For 15 crystals that contain silicon, the formation energy and density were calculated in VASP with PBE. The results are tabulated here.

```
crystal      structure  formation energy (eV/atom)  density (g/cm³)
BaNa2Si4          Ima2                       -0.17              2.6
Si7Sn5            P3m1                        0.18              4.1
Ti2NbNiSi8        Pmm2                       -0.34              4.6
Co2PdRuSi8      P4/mmm                       -0.37              5.4
Ti3PtSi4        P2_1/m                       -0.62              6.2
SiCO4            F-43m                       -1.67              2.1
V6AlSiC4         P-6m2                       -0.57              5.2
Si5Ge6Sn            Pm                        0.06              4.2
HfSiGe3SnN8         Pm                       -0.30              5.7
ZrSi2GeO8         P2/m                       -2.44              5.0
PdRuSiGe          P4mm                       -0.32              8.9
HfCo2NiSi4          Pm                       -0.37              7.2
HfIn2SiO7           Cm                       -2.39              5.9
ZrSi5C6             R3                       -0.16              3.7
SiGeO4            P321                       -2.19              2.6
```

The highest density belongs to PdRuSiGe, at 8.9 g/cm³. The lowest density belongs to SiCO4, at 2.1 g/cm³. No clear relation between the density and the formation energy is seen in this table. Averaged over the 3 crystals that contain hafnium, the density is 6.3 g/cm³. Averaged over the others, it is 4.5 g/cm³.